# Computed mean nearest-neighbour distance, lattice parameter b, lattice parameter c and density for a set of crystals of space group Pna2_1

The following table reports calculated mean nearest-neighbour distance, lattice parameter b, lattice parameter c and density for 15 crystals of space group Pna2_1, obtained with PET-OMAD-S in UPET.

```
crystal	mean nearest-neighbour distance (Å)	b (Å)	c (Å)	density (g/cm³)
MgGeN2	1.91	6.618	5.18	4.4
LiInSe2	2.54	8.409	6.81	4.5
BeSiN2	1.75	5.743	4.67	3.2
SiO2	1.62	7.063	5.05	2.2
MgSiSb2	2.62	8.927	7.18	4.1
ZnGeN2	1.90	6.414	5.19	6.1
CdSb2	2.80	6.151	6.20	5.6
InAlN2	1.96	6.642	5.37	5.5
GaInN2	2.00	6.737	5.45	6.6
ScInN2	2.11	7.047	5.50	5.3
MgSiN2	1.83	6.477	4.99	3.1
LiGaS2	2.30	7.830	6.21	3.0
NaGaO2	1.96	7.194	5.32	3.9
ScGaN2	1.98	6.783	5.13	4.7
LiGaO2	1.88	6.364	5.01	4.2
```

Of all entries, the mean nearest-neighbour distance is largest for CdSb2, at 2.80 Å, and smallest for SiO2, at 1.62 Å. For the majority of entries, a crystal whose mean nearest-neighbour distance is larger than that of another also has a larger lattice parameter c. This trend is not without exceptions. CdSb2 has a larger mean nearest-neighbour distance than LiInSe2 (2.80 Å against 2.54 Å), yet its lattice parameter c is smaller (6.20 Å against 6.81 Å).